**Calculated minimum direct gaps of crystals that contain phosphorus**

This entry gives the calculated minimum direct gaps for 13 crystals that contain phosphorus, obtained with B3PW91 in PySCF 2.15.1. A separate method, r2SCAN, supplies the relaxed crystal structures used here. The calculations do not produce the mean atomic mass. The formula alone determines it.

| crystal | structure | minimum direct gap (eV) | mean atomic mass (u) |
|---|---|---|---|
| SrPH | R3m | 3.144 | 40 |
| Al4As3P | Amm2 | 2.685 | 45 |
| B2AsP | P-4m2 | 2.575 | 32 |
| AlGaIn2P4 | P-4m2 | 2.440 | 56 |
| B2PN | P-4m2 | 1.942 | 17 |
| Ga4As3P | Amm2 | 1.840 | 67 |
| B2SbP | P-4m2 | 1.781 | 44 |
| Al3SbAsP | P3m1 | 1.691 | 51 |
| Al4SbP3 | Amm2 | 1.609 | 40 |
| AlInSbP | Pmm2 | 1.245 | 74 |
| Ga4SbP3 | Amm2 | 1.144 | 62 |
| In2AsP | P3m1 | 1.000 | 84 |
| In4As3P | Amm2 | 0.780 | 89 |

The mean atomic mass and the minimum direct gap mostly run in opposite directions: a higher mean atomic mass usually comes with a smaller minimum direct gap. AlGaIn2P4 runs against this trend. Its mean atomic mass is higher than that of Al4SbP3 (56 u against 40 u), yet its minimum direct gap is larger (2.440 eV against 1.609 eV). The tendency fails for Al4As3P and B2PN too. Here Al4As3P has the higher mean atomic mass, 45 u against 17 u, but its minimum direct gap (2.685 eV) is larger than that of B2PN (1.942 eV).

Whether all of these crystals can be made does not follow from such calculations. Some exist only on paper.